Table: maximum atomic spin moment, density of states near the Fermi level and degree of spin polarisation near the Fermi level for crystals of two elements

We calculate maximum atomic spin moment, density of states near the Fermi level and degree of spin polarisation near the Fermi level for 6 crystals of two elements with optPBE-vdW, using VASP 6.6.1, and list them below. The crystal structures come from an earlier relaxation with PBEsol.

\begin{tabular}{lrrrr}
\hline
crystal & structure & max. spin moment of an atom (μB) & DOS within 0.2 eV of the Fermi level (states/eV per atom) & degree of spin polarisation (\%) \\
\hline
FeNi3 & Cu3Au type & 2.80 & 0.78 & 61.31 \\
Co2Ni & I4/mmm & 1.58 & 1.11 & 73.38 \\
MnNi7 & Cmmm & 3.10 & 1.37 & 43.13 \\
FeCo8 & I4/mmm & 2.53 & 1.06 & 71.07 \\
MnPd7 & Cmmm & 3.82 & 1.50 & 7.56 \\
MnPt7 & Cmmm & 3.62 & 1.21 & 21.07 \\
\hline
\end{tabular}

The order by maximum atomic spin moment is the order by degree of spin polarisation near the Fermi level turned around, without exception.